## Table of defect formation energy and gap between filled and empty levels for point defects in crystals that contain barium

Calculations with r2SCAN in VASP 6.6.1 gave the defect formation energy and gap between filled and empty levels of 7 point defects in crystals that contain barium, which are listed in the table.

| crystal | crystal structure | defect | defect formation energy (eV) | gap between filled and empty levels (eV) |
|---|---|---|---|---|
| BaCl2 | Pnma | Ba vacancy, cell of 23 atoms | 1.132 | 2.54 |
| Ba3P4 | Fdd2 | Ba interstitial, cell of 29 atoms | 4.129 | 0.50 |
| KBa4Sb3O | I4/mcm | O vacancy, cell of 35 atoms | 5.872 | 0.00 |
| Ba3Zr2O7 | I4/mmm | O vacancy (site 2 of 3), cell of 23 atoms | 6.931 | 0.00 |
| BaSi6N8O | Imm2 | Si vacancy (next to 3 N and 1 O), cell of 31 atoms | 11.956 | 0.00 |
| Ba3CaRu2O9 | P6_3/mmc | Ru vacancy, cell of 29 atoms | 8.681 | 0.00 |
| BaAgAs | P6_3/mmc | Ba vacancy, cell of 23 atoms | 4.419 | 0.00 |

The Si vacancy in BaSi6N8O came out with the highest defect formation energy (11.956 eV), while the Ba vacancy in BaCl2 had the lowest (1.132 eV). A higher defect formation energy tended to go with a smaller gap between filled and empty levels in this table. Averaged over the 4 crystals that contain oxygen, the defect formation energy was 8.360 eV. For the remaining crystals the mean was 3.227 eV. All defects were treated as neutral. Their energies refer to atoms exchanged with the pure elements.